### Calculated maximum zone-centre phonon frequency without LO shift and formation energy for crystals of space group P-6

We take 12 crystals of space group P-6 and compare their maximum zone-centre phonon frequency without LO shift and formation energy, calculated with MACE-MPA-0 using MACE 0.3.16.

```
crystal      max. phonon at Γ, no LO shift (cm⁻¹)  formation energy (eV/atom)
Co4AgRh                                       215                       0.248
Ca3Cu3SbAsP                                   254                      −0.630
TaIr6SiGe                                     260                      −0.213
Mn3Pt3SbP2                                    331                      −0.305
LiMgPt4                                       350                      −0.525
ScRh6AsP3                                     396                      −0.835
Ti3Ir3Si2Ge                                   420                      −0.876
VRuN2                                         447                      −0.223
Ti3CrW2N6                                     541                      −0.813
Zr3Si3N8                                      767                      −1.103
LuYH6O6                                      3684                      −2.106
LaYH6O6                                      3686                      −2.099
```

As the maximum zone-centre phonon frequency without LO shift goes up, the formation energy mostly goes down. Take VRuN2 and Ca3Cu3SbAsP: the maximum zone-centre phonon frequency without LO shift is higher for VRuN2 (447 cm⁻¹ against 254 cm⁻¹), but the formation energy is higher (−0.223 eV/atom against −0.630 eV/atom). The formation energy spans from LuYH6O6, at −2.106 eV/atom, to Co4AgRh, at 0.248 eV/atom.